**Minimum optical phonon frequency and volume per atom across crystals of two elements**

Using the unnamed code with HSE12, we obtained the minimum optical phonon frequency and volume per atom of 11 crystals of two elements, listed in the table below.

\begin{tabular}{lrr}
\hline
crystal & min. optical phonon at Γ (cm⁻¹) & volume per atom (Å³) \\
\hline
NbRh3 (Cu3Au type) & 151.2 & 14.14 \\
Y2O3 (P-3m1) & 142.8 & 13.39 \\
Pt4Mo (I4/m) & 114.2 & 14.94 \\
PtRu (P4/nmm) & 96.4 & 14.08 \\
Y2S3 (P-3m1) & 92.4 & 23.31 \\
PtRh (P4/nmm) & 88.1 & 14.26 \\
TiPd (Pmma) & 81.5 & 15.31 \\
Y2Se3 (P-3m1) & 74.4 & 26.83 \\
Ga2Te5 (I4/m) & 65.9 & 32.46 \\
AuSn (NiAs type) & 52.8 & 22.88 \\
Au5Sn (R32) & 39.5 & 18.37 \\
\hline
\end{tabular}

Crystals with a larger volume per atom mostly have a lower minimum optical phonon frequency. Y2Se3 and Au5Sn go against this tendency. Y2Se3 has the larger volume per atom (26.83 Å³ against 18.37 Å³), yet its minimum optical phonon frequency, 74.4 cm⁻¹, is higher than that of Au5Sn, 39.5 cm⁻¹.

Likewise, Y2S3 has a larger volume per atom than TiPd (23.31 Å³ against 15.31 Å³), and still its minimum optical phonon frequency is higher: 92.4 cm⁻¹ for Y2S3, 81.5 cm⁻¹ for TiPd. The series Y2O3 13.39 Å³, Y2S3 23.31 Å³, Y2Se3 26.83 Å³ replaces one element by the next heavier one in its group. The volume per atom grows each time.